This page gathers bulk moduli for 15 crystals of two elements. None of these numbers are measured. They come from LDA calculations run in the unnamed plane-wave code. The mean atomic mass does not come out of the calculations but follows from the chemical formula.

| crystal | mean atomic mass (u) | bulk modulus (GPa) |
|---|---|---|
| K2O (antifluorite) | 31.40 | 38 |
| Al2Cu (P4/mmm) | 39.17 | 106 |
| MgCu2 (Fd-3m) | 50.47 | 118 |
| Mg2Rh (I4/mmm) | 50.51 | 64 |
| NaBr (rock salt) | 51.45 | 26 |
| NiTi (CsCl type) | 53.28 | 191 |
| ScGe (Cmcm) | 58.79 | 106 |
| RuAl (CsCl type) | 64.03 | 232 |
| ZnSe (F-43m) | 72.18 | 72 |
| LaN (rock salt) | 76.46 | 136 |
| Cu3Sn (P6_3/mmc) | 77.34 | 140 |
| YRh (CsCl type) | 95.91 | 132 |
| PdIn (CsCl type) | 110.62 | 150 |
| W2C (Pnnm) | 126.56 | 368 |
| Pt3Ga (I4/mcm) | 163.74 | 262 |

Among these crystals, W2C has the highest bulk modulus (368 GPa) and NaBr the lowest (26 GPa). Crystals with a higher mean atomic mass tend to have a higher bulk modulus as well, though not in every case. An example that breaks the pattern: YRh (mean atomic mass 95.91 u, bulk modulus 132 GPa) and NiTi (mean atomic mass 53.28 u, bulk modulus 191 GPa). Although the mean atomic mass of YRh is higher, its bulk modulus is lower. NaBr is also an exception when compared with Al2Cu. Its mean atomic mass is higher, 51.45 u compared with 39.17 u, while its bulk modulus is lower, 26 GPa compared with 106 GPa.